## Calculated volume per atom and Young's modulus for crystals that contain aluminium

We calculated the volume per atom and Young's modulus of 10 crystals that contain aluminium with PBEsol. The runs were done in GPAW 26.7.0. The table below collects the results.

| crystal | structure | volume per atom (Å³) | Young's modulus (GPa) |
|---|---|---|---|
| Ta2Al3Pt | P6_3/mmc | 15.31 | 284.63 |
| AlRh | CsCl type | 13.26 | 249.86 |
| AlCuIr | Pmmm | 15.81 | 163.97 |
| Y2Al2SiGe | Amm2 | 19.50 | 156.44 |
| Al6AsP5 | P3m1 | 20.91 | 113.52 |
| Al2InP3 | Imm2 | 21.95 | 104.76 |
| GaAlAs2 | P-4m2 | 22.99 | 103.08 |
| AlIn3P4 | P-43m | 23.96 | 90.87 |
| AlGaTl2Se4 | I-42m | 25.21 | 43.54 |
| Cs2AlInCl6 | Fm-3m | 29.66 | 23.99 |

Crystals with a higher Young's modulus tend to have a smaller volume per atom. The trend is not strict. Ta2Al3Pt and AlRh run against this trend. Ta2Al3Pt has the higher Young's modulus (284.63 GPa against 249.86 GPa). Yet its volume per atom is larger (15.31 Å³ against 13.26 Å³). For the 3 crystals that contain indium, the Young's modulus averages 73.21 GPa. For the others, it averages 159.29 GPa. The Young's modulus reaches its maximum of 284.63 GPa for Ta2Al3Pt. Its minimum, 23.99 GPa, belongs to Cs2AlInCl6.